We calculate the maximum instantaneous d-shell moment, maximum lasting d-shell moment and band gap of 12 crystals that contain magnesium. We use PBEsol+DMFT and run the calculations in w2dynamics. The table below shows the results. The geometries are those relaxed with r2SCAN, not with the method used for the values. The DMFT results are for the paramagnetic state at 600 K.

```
crystal     structure  max. instantaneous moment of a d shell (μB)  max. lasting moment of a d shell (μB)  band gap (eV)
MgCu3O4         Pm-3m                                        0.961                                   0.92           3.16
MgNiO2          P-6m2                                        1.924                                   1.90           3.79
MgTiPt2        P4/mmm                                        1.609                                   0.28           0.00
Mg2ZnNiO4          Pm                                        1.930                                   1.90           3.25
MgTiSe3           R-3                                        1.440                                   0.02           0.50
MgNb2S4          Pnnm                                        1.656                                   0.05           0.64
Mg3CuO4         Pm-3m                                        0.957                                   0.91           3.22
Mg2TiSnO6          R3                                        1.155                                   0.05           4.67
Mg2VO3           Immm                                        2.982                                   2.91           3.15
Mg4Zn3NiO8       P3m1                                        1.933                                   1.91           3.27
MgVN2        P6_3/mmc                                        1.682                                   0.44           0.00
MgPd4O8          R-3m                                        1.770                                   1.69           1.09
```

Crystals with a larger maximum lasting d-shell moment mostly have a larger maximum instantaneous d-shell moment as well. MgNb2S4 has a maximum lasting d-shell moment of 0.05 μB and a maximum instantaneous d-shell moment of 1.656 μB. MgCu3O4 has a larger maximum lasting d-shell moment, 0.92 μB. Its maximum instantaneous d-shell moment, 0.961 μB, is nonetheless smaller. This pair goes against the trend. Mg3CuO4 and MgTiSe3 give one more counterexample. Here Mg3CuO4 has the larger maximum lasting d-shell moment: 0.91 μB versus 0.02 μB. But the maximum instantaneous d-shell moment of Mg3CuO4 is 0.957 μB, and that value is smaller than the 1.440 μB of MgTiSe3.